**Films that contain silicon: minimum direct gap, ionisation energy and electron affinity**

The table below lists the minimum direct gap, ionisation energy and electron affinity of 14 films that contain silicon, as calculated with r2SCAN+rVV10 in VASP. The calculations start from structures that had already been relaxed at the r2SCAN level.

| crystal | crystal structure | film | minimum direct gap (eV) | ionisation energy (eV) | electron affinity (eV) |
|---|---|---|---|---|---|
| SnSiO4(010) | P2_12_12 | 7.4 Å | 2.303 | 7.321 | 5.09 |
| SiO2(100) | I4_1/amd | 5.3 Å | 5.045 | 7.126 | 2.31 |
| MgSiO3(11-20) | R3c | 7.3 Å | 4.346 | 6.942 | 2.65 |
| ZnSiN2(11-20) | P3m1 | 9.1 Å | 1.373 | 5.226 | 3.85 |
| SiGe(110) | zinc blende | 3.9 Å, H-capped | 2.413 | 5.157 | 2.74 |
| Si2GeSnC2(010) | Cm | 6.9 Å | 0.583 | 4.936 | 4.58 |
| SiSn(11-20) | wurtzite | 8.4 Å, H-capped | 2.007 | 4.917 | 3.18 |
| SiGeSn(11-20) | P3m1 | 6.2 Å, H-capped | 1.617 | 4.794 | 3.21 |
| SiGe2(100) | Imma | 7.9 Å, H-capped | 1.423 | 4.643 | 3.22 |
| SiGe2C(11-20) | P3m1 | 3.5 Å | 0.190 | 4.593 | 4.40 |
| SiGe3(100) | C2/m | 19.5 Å, H-capped | 0.913 | 4.521 | 3.61 |
| SiC(100) | Pmma | 9.0 Å | 0.316 | 4.469 | 4.15 |
| Si5Sn(010) | Imm2 | 17.8 Å, H-capped | 0.686 | 4.381 | 3.70 |
| MgSiN2(11-20) | R-3m | 7.1 Å | 1.728 | 4.321 | 2.59 |

- The minimum direct gap and the electron affinity tend to move in opposite directions: where the minimum direct gap is larger, the electron affinity is mostly smaller.
- SnSiO4(010) and SiGe3(100) illustrate that the relation is not strict: SnSiO4(010) has the larger minimum direct gap of the two (2.303 eV against 0.913 eV), yet the larger electron affinity (5.09 eV against 3.61 eV).
- Averaged over the 3 crystals that contain carbon, the electron affinity is 4.38 eV. For the others it is 3.29 eV.